# Table of minimum direct gaps for crystals that contain oxygen

I ran HSE06@PBE calculations in GPAW on 10 crystals that contain oxygen to get their minimum direct gaps. The table gives the results. I used structures relaxed with r2SCAN as input for these calculations. The column with mean atomic mass is taken from the formula, not from any calculation.

```
crystal            minimum direct gap (eV)  mean atomic mass (u)
ZrSeO (P4/nmm)                         1.6                 62.06
TaSn2BiO6 (Amm2)                       3.4                 72.33
Zr2SnPb3O9 (Cmmm)                      3.7                 71.12
Al3InO6 (Pm)                           3.8                 29.18
PbSbAsO6 (P312)                        3.8                 55.54
Ta2O5 (C2/c)                           5.2                 63.13
KLaZr2O6 (Amm2)                        5.5                 45.64
Ca2HfO4 (Pbam)                         5.6                 46.09
Ba2CaB2O6 (R-3m)                       6.0                 39.30
Li7NbO6 (R3)                           6.1                 16.96
```

The largest minimum direct gap here belongs to Li7NbO6, at 6.1 eV. At the other end is ZrSeO, with 1.6 eV. I see the mean atomic mass and the minimum direct gap moving in opposite directions in most cases: a crystal with a higher mean atomic mass usually has a smaller minimum direct gap. Compare Ca2HfO4 with Al3InO6: the first has the higher mean atomic mass (46.09 u against 29.18 u) and still the larger minimum direct gap (5.6 eV against 3.8 eV). A further exception appears when I compare Zr2SnPb3O9 with ZrSeO. Zr2SnPb3O9 has the higher mean atomic mass of the two, 71.12 u against 62.06 u, yet the minimum direct gap of Zr2SnPb3O9 is larger, with 3.7 eV against 1.6 eV for ZrSeO. The mean atomic mass hardly differs between ZrSeO (62.06 u) and Ta2O5 (63.13 u), while the minimum direct gap does, 1.6 eV against 5.2 eV.